### A table of density and volume per atom for crystals that contain cadmium

The table below collects the density and volume per atom for 11 crystals that contain cadmium, computed with PET-OMAD-S in UPET. Mean atomic mass is different: there is no calculation behind it, just the chemical formula.

\begin{tabular}{lrrrr}
\hline
crystal & structure & mean atomic mass (u) & density (g/cm³) & volume per atom (Å³) \\
\hline
MgCd3Se2S2 & Cm & 72.95 & 4.69 & 25.848 \\
Cd3Se2S & R3 & 87.87 & 5.41 & 26.970 \\
CdF2 & P4\_2/mnm & 50.14 & 5.44 & 15.318 \\
BeCdTeSe & P3m1 & 82.00 & 5.46 & 24.936 \\
Cd6Te4SeS & P3 & 107.99 & 5.70 & 31.455 \\
MgCdHgTe3 & P3m1 & 120.02 & 5.85 & 34.060 \\
Ti2CdSi & P4/mmm & 59.06 & 6.16 & 15.932 \\
Cd5Te4Se & C2/m & 115.14 & 7.33 & 26.095 \\
BaCd3O4 & Pm-3m & 67.32 & 7.40 & 15.101 \\
Cd2GeSnO6 & R3 & 51.22 & 7.48 & 11.365 \\
ZnCdW2O8 & P2 & 56.12 & 7.93 & 11.752 \\
\hline
\end{tabular}

Of all the crystals here, MgCdHgTe3 gives the largest volume per atom, 34.060 Å³, and Cd2GeSnO6 the smallest volume per atom, 11.365 Å³. There's a trend here: go to a higher mean atomic mass and the volume per atom tends to be larger too.

Take ZnCdW2O8 and CdF2, though. The mean atomic mass of ZnCdW2O8 is higher, 56.12 u to 50.14 u, but its volume per atom, at 11.752 Å³, is smaller than the 15.318 Å³ of CdF2. Averaging the volume per atom over the 3 crystals that contain oxygen gives 12.739 Å³. Over the others it gives 25.077 Å³.

Some of these crystals exist only on paper, and calculations of this kind cannot tell whether all of them can be made.